# Volume per atom and formation energy of crystals that contain zirconium

Using VASP and PBEsol, the volume per atom and formation energy were calculated for 13 crystals that contain zirconium. The results are tabulated below. The mean atomic mass requires no calculation beyond the chemical formula of each crystal.

| crystal | mean atomic mass (u) | volume per atom (Å³) | formation energy (eV/atom) |
|---|---|---|---|
| Zr2TiGeO8 (C222) | 36 | 12.6 | −2.932 |
| Ba3Zr2SnO9 (P4/mmm) | 57 | 14.4 | −3.072 |
| ZrHfNb4C2N4 (C2/m) | 60 | 11.1 | −1.256 |
| ZrHfTa2Si4 (Pm) | 93 | 15.9 | −0.718 |
| Zr3HfNi4Sn4 (P-43m) | 97 | 18.6 | −0.740 |
| Zr2AuSe4 (spinel) | 99 | 24.1 | −1.012 |
| Zr2TiSnS8 (C2/m) | 50 | 22.0 | −1.169 |
| LiZr4CuSb6 (I-42m) | 97 | 21.8 | −0.545 |
| Zr5Hf2N7 (C2/m) | 65 | 11.7 | −1.979 |
| ZrTi3S8 (Cm) | 41 | 20.3 | −1.248 |
| Zr2Ag (I4/mmm) | 97 | 20.6 | −0.122 |
| BaZrPb2S7 (Imma) | 79 | 25.3 | −0.693 |
| Zr3Hf2In (P-6m2) | 124 | 22.2 | −0.079 |

Crystals with a higher mean atomic mass tend to have a higher formation energy as well, although the trend is not without exceptions. The trend does not hold for Zr2AuSe4 and BaZrPb2S7. Although the mean atomic mass of Zr2AuSe4 is higher (99 u compared with 79 u), its formation energy of −1.012 eV/atom is lower than the −0.693 eV/atom of BaZrPb2S7. The formation energies range from −3.072 eV/atom for Ba3Zr2SnO9 to −0.079 eV/atom for Zr3Hf2In.